### Computed maximum atomic spin moment and gap between filled and empty levels across point defects in crystals that contain oxygen

The table below lists the calculated maximum atomic spin moment and gap between filled and empty levels of 8 point defects in crystals that contain oxygen. All values were obtained with TM in VASP. The crystal structures used here had been relaxed beforehand with r2SCAN.

```json
[
  {"crystal": "CaCl2O4", "crystal structure": "–", "defect": "Ca vacancy, sheet, cell of 27 atoms", "max. spin moment of an atom (μB)": 0.08, "gap between filled and empty levels (eV)": 0.00},
  {"crystal": "SrSiO3", "crystal structure": "C2/c", "defect": "Ga-doped, cell of 30 atoms", "max. spin moment of an atom (μB)": 0.22, "gap between filled and empty levels (eV)": 0.02},
  {"crystal": "BaO2", "crystal structure": "I4/mmm", "defect": "Si-doped, cell of 24 atoms", "max. spin moment of an atom (μB)": 0.39, "gap between filled and empty levels (eV)": 0.47},
  {"crystal": "CaO", "crystal structure": "rock salt", "defect": "6.25% Ge", "max. spin moment of an atom (μB)": 0.70, "gap between filled and empty levels (eV)": 0.00},
  {"crystal": "Bi2SeO2", "crystal structure": "I4/mmm", "defect": "Re-doped, cell of 45 atoms", "max. spin moment of an atom (μB)": 1.46, "gap between filled and empty levels (eV)": 0.00},
  {"crystal": "SnO2", "crystal structure": "P4_2/mnm", "defect": "Cr-doped, cell of 24 atoms", "max. spin moment of an atom (μB)": 1.94, "gap between filled and empty levels (eV)": 0.51},
  {"crystal": "LaAlO3", "crystal structure": "R-3c", "defect": "Mo-doped, cell of 40 atoms", "max. spin moment of an atom (μB)": 2.18, "gap between filled and empty levels (eV)": 1.43},
  {"crystal": "GeO2", "crystal structure": "P4_12_12", "defect": "Fe-doped, cell of 24 atoms", "max. spin moment of an atom (μB)": 3.07, "gap between filled and empty levels (eV)": 1.07}
]
```

Of all entries, the Ca vacancy in CaCl2O4 shows the smallest maximum atomic spin moment, 0.08 μB, and Fe-doped GeO2 the largest, 3.07 μB. When the crystals are compared pairwise, the one with the larger maximum atomic spin moment mostly has the larger gap between filled and empty levels too. An exception is found in CaO with 6.25% Ge and Ga-doped SrSiO3. The maximum atomic spin moment is 0.70 μB for CaO with 6.25% Ge and 0.22 μB for Ga-doped SrSiO3, so CaO with 6.25% Ge has the larger maximum atomic spin moment, while its gap between filled and empty levels, 0.00 eV, is smaller than that of Ga-doped SrSiO3, 0.02 eV.